# Computed transverse speed of sound, Poisson's ratio, volume per atom and density for crystals of space group Immm

The table lists the transverse speed of sound, Poisson's ratio, volume per atom and density of 14 crystals of space group Immm, calculated with MACE-MPA-0 in MACE.

| crystal | transverse speed of sound (km/s) | Poisson's ratio | volume per atom (Å³) | density (g/cm³) |
|---|---|---|---|---|
| Hf3V2N5 | 3.15 | 0.294 | 10.805 | 10.9 |
| Ir3WO8 | 2.73 | 0.359 | 11.401 | 10.8 |
| Ta2Nb3C5 | 4.37 | 0.267 | 11.335 | 10.3 |
| HfGeSn2O8 | 3.52 | 0.285 | 11.931 | 7.2 |
| GaIn2Te3 | 1.66 | 0.305 | 29.311 | 6.4 |
| TiSi2SnO8 | 5.21 | 0.251 | 9.738 | 5.0 |
| Si3SnO8 | 5.50 | 0.248 | 9.204 | 5.0 |
| Co4NiSi10 | 3.80 | 0.336 | 13.031 | 4.9 |
| YSc2N3 | 5.47 | 0.195 | 12.696 | 4.8 |
| Mg4ZnO5 | 4.91 | 0.232 | 9.749 | 4.1 |
| Sc2TeS2 | 2.87 | 0.214 | 25.402 | 3.7 |
| MgMn3F8 | 2.92 | 0.341 | 13.406 | 3.5 |
| Li2TiO3 | 5.01 | 0.221 | 8.917 | 3.4 |
| CaS2 | 2.61 | 0.339 | 23.728 | 2.4 |

The values of Poisson's ratio span from 0.359 for Ir3WO8 down to 0.195 for YSc2N3. The Poisson's ratio tends to fall as the transverse speed of sound rises across the table.

Ta2Nb3C5 has a higher transverse speed of sound than Sc2TeS2, 4.37 km/s against 2.87 km/s. Its Poisson's ratio is nevertheless higher, 0.267 against 0.214. Although Sc2TeS2 and MgMn3F8 are close in transverse speed of sound (2.87 km/s against 2.92 km/s), their Poisson's ratios are 0.214 and 0.341.